### Formation energy and volume per atom of crystals of space group C2/m that contain aluminium

We calculated the formation energy and volume per atom of 9 crystals of space group C2/m that contain aluminium with PBEsol, running the calculations in VASP. The table gathers the results. Note the difference in origin: the mean atomic mass follows from the formula, not from the calculations.

```json
[
  {"crystal": "Al3W2MoO12", "formation energy (eV/atom)": -2.5461, "volume per atom (Å³)": 9.985, "mean atomic mass (u)": 41},
  {"crystal": "AlCo2AgO4", "formation energy (eV/atom)": -1.0503, "volume per atom (Å³)": 10.365, "mean atomic mass (u)": 40},
  {"crystal": "Sc5Al2N7", "formation energy (eV/atom)": -1.8159, "volume per atom (Å³)": 10.427, "mean atomic mass (u)": 27},
  {"crystal": "Al7Co", "formation energy (eV/atom)": -0.0848, "volume per atom (Å³)": 14.825, "mean atomic mass (u)": 31},
  {"crystal": "Zn2Al3", "formation energy (eV/atom)": 0.0241, "volume per atom (Å³)": 15.535, "mean atomic mass (u)": 42},
  {"crystal": "Nb3Al8", "formation energy (eV/atom)": -0.3426, "volume per atom (Å³)": 15.850, "mean atomic mass (u)": 45},
  {"crystal": "Al6Ga", "formation energy (eV/atom)": 0.0032, "volume per atom (Å³)": 16.320, "mean atomic mass (u)": 33},
  {"crystal": "MgAl4", "formation energy (eV/atom)": 0.0145, "volume per atom (Å³)": 17.264, "mean atomic mass (u)": 26},
  {"crystal": "Na4AlAgSn2", "formation energy (eV/atom)": -0.1358, "volume per atom (Å³)": 25.959, "mean atomic mass (u)": 58}
]
```

- For volume per atom, the table runs from 9.985 Å³ for Al3W2MoO12 up to 25.959 Å³ for Na4AlAgSn2.
- Sort the rows by volume per atom and the formation energy mostly climbs along with it, so a larger volume per atom usually means a higher formation energy.
- Na4AlAgSn2 and Zn2Al3 run against this tendency. Na4AlAgSn2 has the larger volume per atom of the two (25.959 Å³ and 15.535 Å³), while its formation energy is lower (−0.1358 eV/atom and 0.0241 eV/atom).